This table contains 8 crystals of two elements. Their band gaps were computed with BLYP in VASP 6.6.1. Before the present calculations, all structures had been relaxed using PBE. The mean atomic mass is not a result of the calculations but follows from the chemical formula. Measured band gaps are usually larger than those calculated with BLYP.

| crystal | structure | mean atomic mass (u) | band gap (eV) |
|---|---|---|---|
| SiC | P6_3mc | 20.05 | 2.5 |
| Si3Ge | Imm2 | 39.22 | 0.5 |
| ZnO | rock salt | 40.69 | 0.9 |
| TiCu | P4/nmm | 55.71 | 0.0 |
| CaSe | rock salt | 59.52 | 2.2 |
| SiSn | P-3m1 | 73.40 | 0.0 |
| Sr7Ca | Fm-3m | 81.68 | 0.0 |
| InSb | zinc blende | 118.29 | 0.0 |

A general tendency is observed for the band gap to fall as the mean atomic mass rises. One departure is seen for CaSe, whose mean atomic mass of 59.52 u is higher than the 39.22 u of Si3Ge, while its band gap of 2.2 eV is larger than the 0.5 eV of Si3Ge.